## Distance to the site's neighbours, substitution energy and maximum atomic spin moment across zinc-doped crystals

Below are the distance to the site's neighbours, substitution energy and maximum atomic spin moment of 12 zinc-doped crystals, each calculated with PBE using the unnamed code.

| crystal | crystal structure | defect | mean distance to neighbours (Å) | substitution energy (eV) | max. spin moment of an atom (μB) |
|---|---|---|---|---|---|
| Ni3Pt2 | C2/m | Zn-doped, cell of 30 atoms | 2.66 | -0.671 | 0.7 |
| Mn2HgSn | Pmmm | Zn-doped, cell of 32 atoms | 2.87 | -0.226 | 3.5 |
| MnS | I-4m2 | Zn-doped, cell of 32 atoms | 2.36 | -0.182 | 3.9 |
| Fe4Co3Ni | Im-3m | Zn-doped, cell of 32 atoms | 2.50 | 0.244 | 2.8 |
| TaCo2 | cubic Laves | Zn-doped, cell of 24 atoms | 2.41 | 0.371 | 0.2 |
| AlGaFeCo | P4mm | Zn-doped, cell of 32 atoms | 2.49 | 0.567 | 1.0 |
| YGa2N3 | P3m1 | Zn-doped, cell of 24 atoms | 2.10 | 2.177 | 0.2 |
| GaInO3 | C2/m | Zn-doped, cell of 30 atoms | 1.96 | 2.891 | 0.2 |
| Al3GaO6 | Cm | Zn-doped, cell of 40 atoms | 2.09 | 3.022 | 0.1 |
| Al2GaInO6 | Cm | Zn-doped, cell of 30 atoms | 2.19 | 5.476 | 0.1 |
| ScAlMgO4 | R3m | Zn-doped, cell of 28 atoms | 2.00 | 5.503 | 0.2 |
| MgAl2O4 | Imma | Zn-doped, cell of 28 atoms | 2.08 | 5.747 | 0.1 |

The distance to the site's neighbours is largest for Zn-doped Mn2HgSn and smallest for Zn-doped GaInO3, at 2.87 Å and 1.96 Å respectively. As a rule, the distance to the site's neighbours is smaller where the substitution energy is higher, with some exceptions.

Zn-doped AlGaFeCo and Zn-doped MnS do not fit the tendency. With 0.567 eV against -0.182 eV, Zn-doped AlGaFeCo has the higher substitution energy, while its distance to the site's neighbours of 2.49 Å is larger than the 2.36 Å of Zn-doped MnS. Likewise, Zn-doped Al2GaInO6 and Zn-doped GaInO3 do not follow the pattern. The higher substitution energy belongs to Zn-doped Al2GaInO6 (5.476 eV vs. 2.891 eV for Zn-doped GaInO3), while the distance to the site's neighbours of Zn-doped Al2GaInO6, 2.19 Å, is larger than that of Zn-doped GaInO3, 1.96 Å. The 5 crystals that contain oxygen have a mean distance to the site's neighbours of 2.06 Å. The others average 2.48 Å. Neutral defects only. The energies assume atoms are exchanged with the pure elements.